The table holds calculated minimum direct gaps. It covers 20 crystals of four elements. The calculations used HSE06+D3(BJ) in the unnamed plane-wave code. The geometries come from an earlier relaxation with PBEsol. The mean atomic mass is taken directly from the formula.

| crystal | structure | mean atomic mass (u) | minimum direct gap (eV) |
|---|---|---|---|
| RbKAl2Cl8 | Cmmm | 38.5 | 5.098 |
| Sr2HfSnO6 | Fm-3m | 56.8 | 5.806 |
| Ga5SbAs2P2 | Imm2 | 68.2 | 1.287 |
| SiGeSnN4 | P2_1/m | 39.4 | 3.215 |
| Ba8As4H2O | I4/mmm | 94.4 | 1.201 |
| LuAl2GaO6 | Cm | 39.5 | 4.981 |
| Al5SbAs2P2 | Imm2 | 46.8 | 1.674 |
| Sr2MgB2O6 | C2/m | 28.8 | 6.571 |
| SrTaNO2 | Pmc2_1 | 62.9 | 2.237 |
| Sr2ZrSnO6 | Fm-3m | 48.1 | 5.902 |
| AlGa2SbP2 | Imm2 | 58.4 | 1.464 |
| Sr2TiSnO6 | Fm-3m | 43.8 | 4.900 |
| Ba2TiSnO6 | Amm2 | 53.7 | 4.308 |
| RbKAl2Br8 | Cmmm | 68.1 | 3.381 |
| BaCaTi2O6 | P4/mmm | 36.9 | 3.580 |
| La2TaSbO8 | Cm | 59.0 | 5.176 |
| TiCdCu2S4 | I-42m | 52.0 | 1.933 |
| Li4CuAuSb2 | R3m | 66.5 | 0.627 |
| In5SbAs2P2 | Imm2 | 90.8 | 0.547 |
| RbKAl2F8 | Cmmm | 27.5 | 9.540 |

The minimum direct gap ranges from 0.547 eV for In5SbAs2P2 to 9.540 eV for RbKAl2F8. The mean atomic mass and the minimum direct gap tend to move in opposite directions. A higher mean atomic mass usually comes with a smaller minimum direct gap. Not every pair fits. For Sr2HfSnO6 the mean atomic mass is 56.8 u and the minimum direct gap is 5.806 eV. For SiGeSnN4 they are 39.4 u and 3.215 eV. The minimum direct gap of Sr2HfSnO6 is larger, although its mean atomic mass is higher. One element moves down its group in the series RbKAl2F8 9.540 eV, RbKAl2Cl8 5.098 eV, RbKAl2Br8 3.381 eV. The minimum direct gap decreases at every step. The mean atomic mass is almost equal for AlGa2SbP2 (58.4 u) and La2TaSbO8 (59.0 u). The minimum direct gap is not: 1.464 eV against 5.176 eV.